This entry collects electron affinity and ionisation energy of 9 sheets that contain tin, each obtained with HSE06@PBE in GPAW. All crystal structures are those relaxed with r2SCAN+D3(BJ) before the present runs.

| crystal | form | electron affinity (eV) | ionisation energy (eV) |
|---|---|---|---|
| SnO2 | 2 layers | 5.5 | 9.591 |
| HfSn3S8 | single layer | 5.5 | 7.391 |
| GeSnSe2S2 | 2 layers | 5.4 | 6.268 |
| SnS2 | 2 layers | 4.9 | 7.317 |
| SnF4 | 4 layers | 6.8 | 12.605 |
| GeSn2Se6 | single layer | 5.2 | 6.309 |
| SnSe2 | parallel, Se over a deeper Se | 5.1 | 6.422 |
| ZrSn2S6 | single layer | 5.3 | 7.232 |
| SnO | single layer | 2.6 | 6.034 |

The ionisation energy ranges from 6.034 eV for SnO to 12.605 eV for SnF4. Crystals with a higher ionisation energy mostly have a larger electron affinity as well, though not without exception. Compare SnS2 with GeSnSe2S2: the ionisation energy is 7.317 eV against 6.268 eV, while the electron affinity is 4.9 eV against 5.4 eV, so the electron affinity of SnS2 is smaller despite its higher ionisation energy.